Calculated minimum direct gap, effective electron mass, minimum optical phonon frequency and bulk modulus of crystals of space group P4mm

The values below are minimum direct gap, effective electron mass, minimum optical phonon frequency and bulk modulus of 7 crystals of space group P4mm, computed with PBE+D3(BJ) as implemented in VASP 6.6.1.

```
crystal    minimum direct gap (eV)  electron mass (mₑ)  min. optical phonon at Γ (cm⁻¹)  bulk modulus (GPa)
Cu2ICl                         1.0               0.246                             41.7                25.1
Ca2H2BrCl                      4.0               0.677                            108.9                37.1
Bi2IBrO2                       2.0               0.381                             55.5                37.4
MgPbO2                         2.4               0.552                            180.2                37.6
TlSbO2                         1.6               0.306                             79.5                39.8
LuScI2O2                       2.8               2.646                             37.0                40.7
LuScBr2O2                      3.8               2.071                             36.2                42.2
```

Crystals with a larger minimum direct gap mostly have a larger effective electron mass as well, though not without exception. Against this tendency, Ca2H2BrCl combines a larger minimum direct gap than LuScI2O2 (4.0 eV against 2.8 eV) with an effective electron mass that is smaller (0.677 mₑ against 2.646 mₑ). Of all entries, Ca2H2BrCl has the largest minimum direct gap, 4.0 eV, and Cu2ICl the smallest, 1.0 eV. The mean minimum direct gap is 3.3 eV among the 3 crystals that contain bromine and 1.9 eV among the others.